## Crystals of two elements: mean nearest-neighbour distance and formation energy from calculations

Each row is one of 15 crystals of two elements, and the columns give the mean nearest-neighbour distance and formation energy. The numbers are calculated, using PET-OMat-S as implemented in UPET 0.3.1.

| crystal | structure | mean nearest-neighbour distance (Å) | formation energy (eV/atom) |
|---|---|---|---|
| Si7C | R3 | 2.10 | 0.271 |
| Fe2P | P-62m | 2.22 | −0.479 |
| CoGe | R-3m | 2.47 | −0.008 |
| FeCo7 | P4/mmm | 2.48 | 0.012 |
| TaGe | zinc blende | 2.53 | 1.027 |
| Ta7Fe6 | R-3m | 2.57 | −0.174 |
| CoSb | NiAs type | 2.59 | −0.143 |
| MnW | R-3m | 2.63 | 0.342 |
| VW | Cmmm | 2.65 | −0.065 |
| TaV2 | cubic Laves | 2.67 | −0.124 |
| TiAl3 | Pmm2 | 2.78 | −0.245 |
| InAu | rock salt | 2.88 | −0.190 |
| Nb3Ge | Cu3Au type | 2.91 | −0.181 |
| CuSn3 | Cu3Au type | 3.23 | 0.193 |
| CaMg | CsCl type | 3.44 | −0.075 |

The formation energy is highest for TaGe (1.027 eV/atom) and lowest for Fe2P (−0.479 eV/atom). Knowing the mean nearest-neighbour distance of a crystal here doesn't let you guess its formation energy. There is no clear pattern between them.